# Crystals that contain niobium compared by maximum zone-centre phonon frequency without LO shift, volume per atom and minimum optical phonon frequency

The table lists maximum zone-centre phonon frequency without LO shift, volume per atom and minimum optical phonon frequency for 15 crystals that contain niobium, calculated at the PET-OMAD-S level with UPET 0.3.1.

| crystal | max. phonon at Γ, no LO shift (cm⁻¹) | volume per atom (Å³) | min. optical phonon at Γ (cm⁻¹) |
|---|---|---|---|
| TaNbC2 (Pm) | 753.66 | 11.986 | 56 |
| NbN (wurtzite) | 575.37 | 12.827 | 112 |
| NbSiGeC (P3m1) | 636.32 | 16.121 | 124 |
| TaNbRuN3 (Amm2) | 580.40 | 10.445 | -150 |
| Nb4CN3 (R-3m) | 669.81 | 10.699 | 108 |
| Nb4CN2 (I4/mmm) | 696.00 | 11.911 | 132 |
| HfTa2Nb2N5 (I4/mmm) | 632.26 | 10.690 | 71 |
| TaNb (P2_1/m) | 184.45 | 17.618 | 76 |
| TaNbVC3 (I4mm) | 761.43 | 10.383 | 136 |
| Nb2Ge3C5 (R3m) | 706.49 | 12.841 | 65 |
| TiTaNbRu3 (Pmm2) | 290.00 | 15.018 | 66 |
| Ta5NbC3N3 (Amm2) | 771.25 | 11.610 | 135 |
| LuNbSi2 (Pmc2_1) | 416.51 | 16.834 | 98 |
| ZrTi2NbSi8 (Pm) | 450.78 | 14.688 | 142 |
| NbP2 (P6/mmm) | 305.67 | 14.361 | -34 |

Among these crystals, TaNb shows the largest volume per atom and TaNbVC3 the smallest, with 17.618 Å³ and 10.383 Å³. Volume per atom and maximum zone-centre phonon frequency without LO shift tend to move in opposite directions across the table. Counter to this, the maximum zone-centre phonon frequency without LO shift of TaNbC2 (753.66 cm⁻¹) is higher than that of TaNbRuN3 (580.40 cm⁻¹), although TaNbC2 has the larger volume per atom (11.986 Å³ against 10.445 Å³). Likewise, the larger volume per atom of Nb2Ge3C5 relative to HfTa2Nb2N5 (12.841 Å³ vs. 10.690 Å³) coincides with a higher maximum zone-centre phonon frequency without LO shift (706.49 cm⁻¹ vs. 632.26 cm⁻¹). Crystals that contain silicon (3 in total) average 15.881 Å³ in volume per atom, the others 12.532 Å³.

Where the phonon table shows a negative frequency, the mode is imaginary and the structure is unstable in this form.